Below, 12 crystals of space group I4/mmm are listed together with their maximum zone-centre phonon frequency without LO shift, minimum optical phonon frequency, mean nearest-neighbour distance and density. All values were obtained from calculations with MACE-MPA-0 in MACE.

| crystal | max. phonon at Γ, no LO shift (cm⁻¹) | min. optical phonon at Γ (cm⁻¹) | mean nearest-neighbour distance (Å) | density (g/cm³) |
|---|---|---|---|---|
| Sc2BC2 | 1326.12 | 201 | 1.7704 | 3.549 |
| Mg2CrO4 | 730.52 | -194 | 1.9038 | 3.575 |
| YAl2GaN4 | 716.97 | -282 | 2.0476 | 5.128 |
| HfTa2O6 | 566.46 | 41 | 2.1729 | 11.091 |
| HfV2Co2 | 252.99 | 99 | 2.4360 | 9.211 |
| Fe2Ni3 | 249.44 | 110 | 2.5027 | 8.432 |
| Ni3Cu4 | 255.89 | 78 | 2.5107 | 8.858 |
| NiCu3 | 243.91 | 164 | 2.5456 | 8.852 |
| Al3Cu4 | 331.19 | 100 | 2.5490 | 6.001 |
| YRh2Si2 | 415.91 | 126 | 2.5506 | 7.029 |
| NbGa3 | 230.38 | 86 | 2.6759 | 7.950 |
| Fe2Au3 | 193.68 | 49 | 2.7440 | 14.794 |

In most cases, the maximum zone-centre phonon frequency without LO shift is lower where the density is higher. An exception is formed by HfTa2O6 and NbGa3: HfTa2O6 has the higher density (11.091 g/cm³ against 7.950 g/cm³), yet its maximum zone-centre phonon frequency without LO shift is higher (566.46 cm⁻¹ against 230.38 cm⁻¹). Among the crystals listed, Fe2Au3 has the highest density, at 14.794 g/cm³, and Sc2BC2 the lowest, at 3.549 g/cm³. Sc2BC2 and Mg2CrO4 have nearly the same density (3.549 g/cm³ and 3.575 g/cm³), but clearly different values of maximum zone-centre phonon frequency without LO shift (1326.12 cm⁻¹ and 730.52 cm⁻¹).

A negative entry in the table of phonon frequencies is to be read as an imaginary frequency. Such a frequency indicates that the structure, in this form, is not stable.